The table lists gap between filled and empty levels and maximum atomic spin moment for 8 point defects in crystals that contain oxygen. I calculated every value with r2SCAN+D3(BJ), running the unnamed code. Before these calculations, I relaxed the structures with r2SCAN.

| crystal | crystal structure | defect | gap between filled and empty levels (eV) | max. spin moment of an atom (μB) |
|---|---|---|---|---|
| Sr3As2O8 | R-3m | Sn-doped, cell of 26 atoms | 0.000 | 0.305 |
| Ba2CaMoO6 | I4/m | La-doped, cell of 30 atoms | 0.000 | 0.370 |
| Al3GaO6 | Cm | Cd-doped, cell of 40 atoms | 0.120 | 0.379 |
| Ge2SnO6 | C2/c | Bi-doped, cell of 36 atoms | 0.323 | 0.185 |
| MgZn5O6 | Cm | Cu-doped, cell of 36 atoms | 0.512 | 0.660 |
| ScHfTaO6 | P4_2nm | Hf vacancy, cell of 35 atoms | 0.687 | 1.056 |
| SiGeO4 | C2 | Si vacancy, cell of 35 atoms | 1.301 | 0.669 |
| MgSc2GeO6 | P2_1/c | N-doped, cell of 40 atoms | 1.834 | 0.608 |

Broadly speaking, a crystal with a larger gap between filled and empty levels also has a larger maximum atomic spin moment, but the pattern is not strict. Compare Bi-doped Ge2SnO6 with La-doped Ba2CaMoO6. The gap between filled and empty levels of Bi-doped Ge2SnO6 is larger (0.323 eV against 0.000 eV), and still its maximum atomic spin moment of 0.185 μB is smaller than that of La-doped Ba2CaMoO6, which is 0.370 μB. Another case is N-doped MgSc2GeO6, which has a larger gap between filled and empty levels than the Hf vacancy in ScHfTaO6 (1.834 eV vs. 0.687 eV) and still ends up with a smaller maximum atomic spin moment: 0.608 μB, compared with 1.056 μB for the Hf vacancy in ScHfTaO6. Taking the 3 crystals that contain germanium, the mean gap between filled and empty levels is 1.153 eV, against 0.264 eV for the rest.